### Point defects in crystals that contain aluminium and their calculated defect formation energy and maximum shift of a host atom

Calculations with PET-MAD-S 1.6+D3(BJ) in UPET give the defect formation energy and maximum shift of a host atom for the 11 point defects in crystals that contain aluminium in the table below.

\begin{tabular}{lrrrr}
\hline
crystal & crystal structure & defect & defect formation energy (eV) & max. shift of a host atom (Å) \\
\hline
Al2Ga2As3P & P-4m2 & Al-on-As antisite (next to 2 Al and 2 Ga), +0.5\% biaxial strain in the (001) plane, cell of 32 atoms & 3.61 & 0.092 \\
AlIn2N3 & P3m1 & N vacancy (site 2 of 6), cell of 47 atoms & 3.26 & 0.356 \\
Al3In2As3P2 & R3m & In-on-As antisite (site 1 of 3), cell of 30 atoms & 2.85 & 0.358 \\
GaAlSb2 & Pm & Ga vacancy (site 2 of 3), cell of 23 atoms & 2.63 & 0.341 \\
Al2Ga4As3P3 & P1 & P-on-Ga antisite (site 2 of 4), cell of 36 atoms & 2.62 & 0.076 \\
AlInCu2Se4 & I-4 & In vacancy, cell of 31 atoms & 2.61 & 0.206 \\
AlIn6As7 & Cm & As vacancy (site 2 of 7), cell of 27 atoms & 2.58 & 0.499 \\
AlGaIn2Sb4 & Pm & Al interstitial, cell of 33 atoms & 1.31 & 2.646 \\
Al2SeS & P-6m2 & Se-on-S antisite, cell of 32 atoms & 0.49 & 0.036 \\
Al4GaAs5 & I-4 & Ga-on-Al antisite, cell of 30 atoms & 0.32 & 0.005 \\
AlGaH6 & Imma & H vacancy (next to 2 Ga), cell of 31 atoms & 0.17 & 0.275 \\
\hline
\end{tabular}

We find no clear connection between the defect formation energy and the maximum shift of a host atom of these crystals. Splitting the table in two, we find a mean maximum shift of a host atom of 0.813 Å for the 5 crystals that contain indium and of 0.138 Å for the rest. The maximum shift of a host atom ranges from 0.005 Å for the Ga-on-Al antisite in Al4GaAs5 up to 2.646 Å for the Al interstitial in AlGaIn2Sb4. The defects are neutral, and their energies refer to atoms exchanged with the pure elements.